### Net spin moment per atom and density of states near the Fermi level for a set of single layers

For 6 single layers, we collect here the net spin moment per atom and density of states near the Fermi level as obtained from r2SCAN calculations carried out in VASP 6.6.1. All calculations start from crystal structures that were first relaxed with PBE+D3(BJ).

| crystal | net moment per atom (μB) | DOS within 0.2 eV of the Fermi level (states/eV per atom) |
|---|---|---|
| HfVTe4 | 0.270 | 0.39 |
| TaVSnS6 | 0.218 | 0.43 |
| VSe2 | 0.330 | 0.44 |
| ZrVTe2Se2 | 0.255 | 0.35 |
| ZrHfVTe6 | 0.200 | 0.34 |
| VMoTeS3 | 0.157 | 0.35 |

Among these crystals, VSe2 has the highest density of states near the Fermi level, at 0.44 states/eV per atom, while ZrHfVTe6 has the lowest, at 0.34 states/eV per atom. A higher density of states near the Fermi level generally goes along with a larger net spin moment per atom in this set. Not every pair follows this pattern. Although TaVSnS6 has a higher density of states near the Fermi level than HfVTe4, 0.43 states/eV per atom versus 0.39 states/eV per atom, its net spin moment per atom of 0.218 μB is smaller than that of HfVTe4, which is 0.270 μB.